The table below lists the outward shift of the neighbours and gap between filled and empty levels of 6 point defects in crystals that contain molybdenum, as calculated with PBE+D3(BJ) in GPAW.

```
crystal     crystal structure                                                                  defect  mean outward shift of neighbours (Å)  gap between filled and empty levels (eV)
W2Mo2TeSe7               P3m1                      Se-on-Mo antisite (next to 6 Se), cell of 36 atoms                                  0.15                                      0.00
WMo3Se5S3                P3m1                       Se-on-Mo antisite (site 1 of 3), cell of 36 atoms                                  0.14                                      0.00
W2Mo2TeS7                P3m1                               W vacancy (site 1 of 2), cell of 35 atoms                                  0.00                                      0.37
W3MoSe8                  Pmm2                        Mo-on-W antisite (site 1 of 3), cell of 24 atoms                                  0.00                                      0.79
Mo2SeS3                  P3m1                               S vacancy (site 1 of 3), cell of 23 atoms                                 −0.02                                      0.03
MoTeS                   P-3m1  Mo vacancy, −0.8% biaxial strain in the (0001) plane, cell of 23 atoms                                 −0.07                                      0.00
```

No clear relation between outward shift of the neighbours and gap between filled and empty levels is apparent in this table.